I calculated the elastic constant C13, volume per atom and elastic constant C33 of 7 elemental crystals with optB86b-vdW, using VASP 6.6.1, and the values are collected below.

```
crystal  structure  C13 (GPa)  volume per atom (Å³)  C33 (GPa)
Ge        P6_3/mmc       24.9                 23.91     142.03
Si          I4/mmm       43.5                 21.42     185.22
Ru             hcp      186.2                 13.48     682.43
Ge          I4/mmm       32.4                 25.36     116.04
Os             hcp      234.9                 14.17     848.90
Sn        P6_3/mmc       18.3                 35.78      84.46
Pd             hcp      133.7                 14.95     279.27
```

The largest volume per atom I found is that of Sn (35.78 Å³). The smallest volume per atom is that of Ru (13.48 Å³). The volume per atom and the elastic constant C33 tend to run against each other: a larger volume per atom mostly comes with a lower elastic constant C33. Compared with Ru, Os has a larger volume per atom (14.17 Å³ against 13.48 Å³) and still an elastic constant C33 that is higher (848.90 GPa against 682.43 GPa).